### On the distance to the site's neighbours, maximum gap near the Fermi level and change in volume per atom of point defects in crystals that contain tantalum

For 9 point defects in crystals that contain tantalum, distance to the site's neighbours, maximum gap near the Fermi level and change in volume per atom were calculated with PBEsol in the unnamed code and are tabulated below.

\begin{tabular}{lrrrrr}
\hline
crystal & crystal structure & defect & mean distance to neighbours (Å) & max. gap near the Fermi level (eV) & change in volume (\%) \\
\hline
SrTaNO2 & C2/m & Y-doped, cell of 40 atoms & 2.7875 & 1.46 & -0.99 \\
TaInO4 & P2/c & 3.12\% H & 2.1055 & 3.18 & 0.47 \\
Ba5Ta4O15 & P-3m1 & Cs-doped, cell of 24 atoms & 2.9006 & 3.03 & 0.83 \\
TaNO & P2\_1/c & Zr-doped, cell of 24 atoms & 2.1666 & 1.92 & 1.43 \\
TaSbO5 & Pm & F-doped, cell of 28 atoms & 2.0309 & 1.01 & 1.67 \\
Ta2O5 & Pmmn & 5\% Ge & 2.4144 & 1.12 & 2.79 \\
TaGaO4 & P2/c & 6.25\% S & 2.3056 & 2.20 & 4.51 \\
ScTaO4 & Pnc2 & La-doped, cell of 24 atoms & 2.3513 & 3.45 & 4.73 \\
YTaO4 & P2/c & 12.5\% Se & 2.4867 & 2.91 & 17.39 \\
\hline
\end{tabular}

Values of maximum gap near the Fermi level run from 1.01 eV (F-doped TaSbO5) up to 3.45 eV (La-doped ScTaO4). In this set, the maximum gap near the Fermi level does not follow the distance to the site's neighbours in any clear way.